**Calculated values of linear thermal expansion coefficient at 300 K and Young's modulus across crystals of space group Immm**

The data set covers 11 crystals of space group Immm. For each of them the linear thermal expansion coefficient at 300 K and Young's modulus were calculated in Quantum ESPRESSO with PBEsol, and the results are listed in the table.

```
crystal,linear thermal expansion at 300 K (×10⁻⁶/K),Young's modulus (GPa)
SiGe3O8,5.37,363.2
VPt2,7.79,347.8
VPd2,9.30,242.9
Cu2Pt,11.11,170.6
Ba5Se4S,13.36,59.1
Ca5Se4S,14.35,88.5
Mg5Se4S,16.52,112.4
Al2Cu,18.91,87.9
InTe,22.24,66.3
NaO,27.83,64.5
Rb6TeSe2,28.58,16.9
```

The Young's modulus is highest for SiGe3O8, with 363.2 GPa, and lowest for Rb6TeSe2, with 16.9 GPa. A higher Young's modulus mostly goes together with a smaller linear thermal expansion coefficient at 300 K in this set, with some exceptions.

Set against Ba5Se4S, Al2Cu breaks the pattern: with 87.9 GPa its Young's modulus is higher than the 59.1 GPa of Ba5Se4S, but with 18.91 ×10⁻⁶/K its linear thermal expansion coefficient at 300 K is larger than the 13.36 ×10⁻⁶/K of Ba5Se4S. The mean Young's modulus is 69.2 GPa among the 4 crystals that contain selenium and 191.9 GPa among the rest.